## Maximum shift of a host atom and defect formation energy of nitrogen interstitials

The values in this table are calculated maximum shift of a host atom and defect formation energy for 15 nitrogen interstitials, obtained with PET-MAD-S 1.6 as implemented in UPET.

\begin{tabular}{lrrrr}
\hline
crystal & crystal structure & defect & max. shift of a host atom (Å) & defect formation energy (eV) \\
\hline
WN & wurtzite & N interstitial, cell of 37 atoms & 1.420 & 1.3 \\
ZrTiN2 & R-3m & N interstitial, cell of 29 atoms & 0.680 & 3.8 \\
Pt4Si3Ge & Pmc2\_1 & N interstitial, cell of 33 atoms & 0.673 & 1.8 \\
TiN & rock salt & N interstitial, cell of 55 atoms & 0.659 & 8.2 \\
ZrHfN2 & P-6m2 & N interstitial, cell of 37 atoms & 0.657 & 3.4 \\
TaC & I4/mmm & N interstitial, −1.6\% biaxial strain in the (001) plane, cell of 33 atoms & 0.334 & 4.3 \\
TaW2N3 & P-6m2 & N interstitial, cell of 25 atoms & 0.318 & 2.9 \\
Pd2Te3 & R-3 & N interstitial, cell of 41 atoms & 0.282 & 2.8 \\
Mg2AlB6 & P6/mmm & N interstitial, cell of 37 atoms & 0.239 & 1.5 \\
Nb2InC & P6\_3/mmc & N interstitial, cell of 33 atoms & 0.225 & 0.6 \\
ZrNbCN & P3m1 & N interstitial, cell of 37 atoms & 0.219 & 2.9 \\
ThGa & Pnma & N interstitial, cell of 33 atoms & 0.197 & -2.4 \\
AlCu & R-3m & N interstitial, cell of 33 atoms & 0.192 & 0.3 \\
Hf2AlN & P6\_3/mmc & N interstitial, cell of 33 atoms & 0.137 & -1.0 \\
Pd & hcp & N interstitial, cell of 37 atoms & 0.067 & 0.8 \\
\hline
\end{tabular}

The N interstitial in WN has the largest maximum shift of a host atom, 1.420 Å, while the N interstitial in Pd has the smallest, 0.067 Å. Across the table, the maximum shift of a host atom tends to be larger in crystals whose defect formation energy is higher. Compare the N interstitial in TaC and the N interstitial in WN: the defect formation energy is 4.3 eV for the N interstitial in TaC and 1.3 eV for the N interstitial in WN, while the maximum shift of a host atom is 0.334 Å and 1.420 Å. So the crystal with the higher defect formation energy here has the smaller maximum shift of a host atom.

Defect energies are for neutral defects, with atoms exchanged with the pure elements.